Copper-doped crystals and their calculated density of states near the Fermi level and substitution energy

Calculations with PBEsol, carried out in GPAW, provide the density of states near the Fermi level and substitution energy of the 11 copper-doped crystals listed in the table below.

```
crystal     crystal structure                      defect  DOS within 0.4 eV of the Fermi level (states/eV per atom)  substitution energy (eV)
Rh                        fcc  Cu-doped, cell of 27 atoms                                                      1.392                      0.52
Ti3Au                   Pm-3n  Cu-doped, cell of 32 atoms                                                      1.115                      1.41
LiFeP                  P4/nmm  Cu-doped, cell of 24 atoms                                                      0.419                      0.83
Li6ZnCd                  R-3m  Cu-doped, cell of 32 atoms                                                      0.407                      0.00
Li3Ag                P6_3/mmc  Cu-doped, cell of 24 atoms                                                      0.336                      0.22
Li4NiHg2Sn                R3m  Cu-doped, cell of 32 atoms                                                      0.333                     −0.08
Co2NiRuSi8             P4/mmm  Cu-doped, cell of 24 atoms                                                      0.308                      1.49
NiPdSiGe               Pmc2_1  Cu-doped, cell of 32 atoms                                                      0.295                      1.11
MgGaAu                  P-62m  Cu-doped, cell of 27 atoms                                                      0.292                      0.66
Li3Ga2                   R-3m  Cu-doped, cell of 35 atoms                                                      0.207                      0.54
AlB2                   P6/mmm  Cu-doped, cell of 24 atoms                                                      0.126                      0.64
```

There is no evident relation in this table between the substitution energy of a crystal and its density of states near the Fermi level.